The table below lists the volume per atom, minimum optical phonon frequency and maximum zone-centre phonon frequency without LO shift of 14 crystals of space group R32, all calculated with MACE-MPA-0 in MACE.

```
crystal     volume per atom (Å³)  min. optical phonon at Γ (cm⁻¹)  max. phonon at Γ, no LO shift (cm⁻¹)
NaLiNb2S6                   20.8                             -142                                   394
SrAl2SnO6                   10.9                             -230                                   753
KLiNb2O6                    12.5                             -222                                   865
PtMo2                       15.3                               89                                   132
BaAl2SnO6                   11.6                             -210                                   722
Al2SnPbO6                   11.1                             -206                                   726
BaLa2HfO6                   17.7                             -250                                   666
LaAl2FeO6                   10.5                             -208                                   722
MgZrAl2O6                    9.7                             -203                                   733
AlGaO3                       9.3                              188                                   685
ZrPbBi2O6                   16.7                             -254                                   634
ScGa3B4O12                   9.6                               54                                  1276
LuAl2BO6                     9.5                             -138                                   887
ZnSnO3                      11.8                               86                                   630
```

At one end of the range stands NaLiNb2S6, with a volume per atom of 20.8 Å³, and at the other AlGaO3, with 9.3 Å³. A higher maximum zone-centre phonon frequency without LO shift generally goes along with a smaller volume per atom in this set. Not every pair follows this pattern. Although KLiNb2O6 has a higher maximum zone-centre phonon frequency without LO shift than AlGaO3, 865 cm⁻¹ versus 685 cm⁻¹, its volume per atom of 12.5 Å³ is larger than that of AlGaO3, which is 9.3 Å³. Although the maximum zone-centre phonon frequency without LO shift of ZrPbBi2O6 (634 cm⁻¹) is close to that of ZnSnO3 (630 cm⁻¹), the volume per atom is quite different: 16.7 Å³ for ZrPbBi2O6 against 11.8 Å³ for ZnSnO3. Averaged over the 7 crystals that contain aluminium, the volume per atom is 10.4 Å³, while the remaining crystals average 14.9 Å³. The table reports imaginary phonon frequencies as negative numbers. Wherever such a value appears, the structure is not stable in the form that was computed.